# Densities of states near the Fermi level of crystals of space group P-6m2 that contain germanium

The table lists the densities of states near the Fermi level of 10 crystals of space group P-6m2 that contain germanium, calculated with PBE in VASP. Before these calculations, the structures had been relaxed with another method, PBEsol. The mean atomic mass is not a result of the calculations. It follows directly from the formula.

```
crystal,DOS within 0.2 eV of the Fermi level (states/eV per atom),mean atomic mass (u)
Si2GeSn,0.132,61.9
Sc2CuGeN4,0.439,35.3
Pd4GeSn,0.465,102.8
Ir4SiGe,0.481,144.9
NiPd2IrGe2,0.489,101.5
NiPd2PtGe2,0.514,102.0
Ni4SiGe,0.575,55.9
CoNiPd2Ge2,0.588,79.3
TiNiPd2Ge2,0.703,77.4
Ta2GeSn,0.953,138.3
```

Comparing the mean atomic mass with the density of states near the Fermi level does not reveal any clear pattern here. Looking at the density of states near the Fermi level column, the highest value belongs to Ta2GeSn (0.953 states/eV per atom) and the lowest to Si2GeSn (0.132 states/eV per atom).